We calculate the band gap, density and formation energy of 15 crystals of space group Cc with r2SCAN, using VASP, and collect the values in the table below. We take the mean atomic mass from the formula, not from the calculations.

| crystal | mean atomic mass (u) | band gap (eV) | density (g/cm³) | formation energy (eV/atom) |
|---|---|---|---|---|
| Cu2HgPbSeS3 | 88.75 | 0.00 | 6.4 | -0.2854 |
| GaIn2AsP2 | 72.71 | 0.97 | 4.9 | -0.4036 |
| InCuSeS | 72.35 | 0.26 | 5.3 | -0.6028 |
| Al3Sb2As | 66.56 | 1.50 | 4.1 | -0.3633 |
| In2S3 | 65.16 | 2.10 | 4.1 | -0.7379 |
| Si3Ge4Sn | 61.69 | 0.29 | 4.5 | 0.0746 |
| GaIn3N4 | 58.78 | 0.40 | 6.7 | -0.2265 |
| Ga3AsP2 | 57.67 | 1.76 | 4.6 | -0.4966 |
| SnO2 | 50.24 | 2.78 | 3.7 | -1.4194 |
| ZnSiAsP | 49.84 | 1.43 | 4.1 | -0.3378 |
| Ga2S3 | 47.13 | 2.33 | 3.6 | -0.8208 |
| Na4PbO3 | 43.39 | 2.43 | 4.2 | -1.4455 |
| MgZn2S3 | 41.87 | 3.13 | 3.4 | -1.1976 |
| NbCuO3 | 40.89 | 0.99 | 6.2 | -2.1530 |
| YNbZn2O6 | 40.86 | 3.50 | 5.2 | -2.6003 |

The band gap ranges from 0.00 eV for Cu2HgPbSeS3 to 3.50 eV for YNbZn2O6. A larger band gap tends to go with a lower formation energy in this table. In2S3 departs from this tendency: its band gap is larger than that of NbCuO3 (2.10 eV against 0.99 eV), yet its formation energy is higher (-0.7379 eV/atom against -2.1530 eV/atom). ZnSiAsP and InCuSeS also depart from the tendency: ZnSiAsP has the larger band gap (1.43 eV against 0.26 eV), yet its formation energy is higher (-0.3378 eV/atom against -0.6028 eV/atom).